**Crystals of space group P3m1: formation energy, mean nearest-neighbour distance and density**

The table lists the formation energy, mean nearest-neighbour distance and density of 17 crystals of space group P3m1, calculated with optB88-vdW in CP2K.

| crystal | formation energy (eV/atom) | mean nearest-neighbour distance (Å) | density (g/cm³) |
|---|---|---|---|
| WSiC2 | 0.2048 | 1.941 | 8.3 |
| Mo2TeSe | 0.1915 | 2.638 | 8.0 |
| Re2Te3S | 0.1581 | 2.630 | 8.9 |
| Zr4Ge3Sn | -0.0301 | 2.755 | 6.4 |
| Hg6Te3Se2S | -0.1436 | 2.754 | 7.3 |
| GeSeS | -0.1985 | 2.522 | 4.6 |
| GeSnSe2S2 | -0.2631 | 2.620 | 4.8 |
| AlGa5SbAs5 | -0.3176 | 2.516 | 4.8 |
| SnSeS | -0.3723 | 2.698 | 5.0 |
| NbSnSe3S | -0.4709 | 2.679 | 5.6 |
| NbRe3Se3S5 | -0.5108 | 2.476 | 7.3 |
| ZrNb3Al2C2 | -0.6307 | 2.378 | 6.1 |
| ZrTa3Al2C2 | -0.6472 | 2.367 | 9.8 |
| TiSnSeS3 | -0.6925 | 2.593 | 4.3 |
| Ti2Te3S | -0.8021 | 2.696 | 5.3 |
| TiTaCN | -1.0314 | 2.210 | 9.7 |
| Zr2WSnS8 | -1.1841 | 2.544 | 4.7 |

No clear link between mean nearest-neighbour distance and density appears in these data.